Mean nearest-neighbour distance, elastic constant C12 and elastic constant C33, computed for crystals of space group P4mm

Listed are 14 crystals of space group P4mm. For each, mean nearest-neighbour distance, elastic constant C12 and elastic constant C33 were calculated with PET-OMat-S, using UPET.

```
crystal     mean nearest-neighbour distance (Å)  C12 (GPa)  C33 (GPa)
TaNbCr2N2                                 2.088        284      492.0
Nb3Mo3CN5                                 2.175        340      572.6
CoNi2RuSi8                                2.341        106      196.8
VAlCoCu                                   2.495        108      187.2
NbCrW2P2                                  2.536        132      361.4
TiAlNiCu                                  2.540        134      164.7
Al3CuPtRh3                                2.577        167      276.1
MnNi3Pt4                                  2.606        156      222.2
NbAlCuRh                                  2.616         95      210.0
KIn2SbC                                   2.621         40       24.0
Mn3Ni3Sn2                                 2.644         61      169.6
CrAlInCu                                  2.658         56      128.3
Ba2Pd4Si3P                                2.701         44      111.8
ZrInAuPd                                  2.904         94      129.2
```

Among the crystals listed, mean nearest-neighbour distance is largest for ZrInAuPd and smallest for TaNbCr2N2, with 2.904 Å and 2.088 Å respectively. In most cases, the higher the elastic constant C12, the smaller the mean nearest-neighbour distance. Al3CuPtRh3 and CoNi2RuSi8 do not follow this tendency. The elastic constant C12 of Al3CuPtRh3 is higher (167 GPa vs. 106 GPa), yet its mean nearest-neighbour distance is larger than that of CoNi2RuSi8 (2.577 Å vs. 2.341 Å).

The data say nothing about whether the crystals can be prepared. Some of them are purely hypothetical.